The table below lists 13 crystals that contain magnesium with their mean nearest-neighbour distance and density. All of these values come from LDA calculations run in VASP. With LDA, volumes usually come out slightly too small, so the densities come out slightly too high.

| crystal | structure | mean nearest-neighbour distance (Å) | density (g/cm³) |
|---|---|---|---|
| LiMg3 | Fm-3m | 2.983 | 1.6 |
| MgGeO3 | R-3 | 1.887 | 5.1 |
| MgCN2 | P6_3/mmc | 1.459 | 2.6 |
| MgZn2Se3 | P3m1 | 2.434 | 4.7 |
| MgSnBi2O6 | R3 | 2.088 | 8.5 |
| Mg2PtSi | P6_3/mmc | 2.625 | 6.9 |
| Mg2Ge | antifluorite | 2.730 | 3.2 |
| MgGe2SnO7 | C2 | 1.817 | 5.0 |
| MgZn2S3 | Cc | 2.317 | 3.5 |
| MgTaPt2 | P4/mmm | 2.760 | 16.1 |
| MgCd5As4 | P-42m | 2.688 | 6.1 |
| MgZnCd2O4 | Amm2 | 2.010 | 5.8 |
| Mg2VO4 | spinel | 1.872 | 3.9 |

The density and the mean nearest-neighbour distance seem unrelated for these crystals, at least in any way the table makes clear. Of all the crystals here, MgTaPt2 has the highest density, at 16.1 g/cm³, and LiMg3 has the lowest, at 1.6 g/cm³.